Computed band gap and lattice parameter c for crystals of space group P312 that contain oxygen

Calculations with PBE in CP2K 2026.2 provided the band gap and lattice parameter c of the 7 crystals of space group P312 that contain oxygen listed here. Some of these crystals exist only on paper, and calculations of this kind do not show which of them can be made.

| crystal | band gap (eV) | c (Å) |
|---|---|---|
| LaTiTaO6 | 3.44 | 5.21 |
| LaHfTaO6 | 4.46 | 5.16 |
| LaZrTaO6 | 4.30 | 5.15 |
| CaMoSnO6 | 1.90 | 5.05 |
| CaZrMoO6 | 2.59 | 5.02 |
| CaHfMoO6 | 2.55 | 5.02 |
| LiNiIO6 | 0.97 | 4.82 |

Among these crystals, the band gap is largest for LaHfTaO6, at 4.46 eV, and smallest for LiNiIO6, at 0.97 eV. Crystals with a larger band gap mostly have a larger lattice parameter c as well. CaZrMoO6 and CaMoSnO6 run against this tendency. The band gap is 2.59 eV for CaZrMoO6 and 1.90 eV for CaMoSnO6, but the lattice parameter c of CaZrMoO6, 5.02 Å, is smaller than that of CaMoSnO6, 5.05 Å. Averaged over the 3 crystals that contain lanthanum, the band gap is 4.07 eV, compared with 2.00 eV for the rest. The band gap increases steadily down the group in the series LaTiTaO6 3.44 eV, LaZrTaO6 4.30 eV, LaHfTaO6 4.46 eV.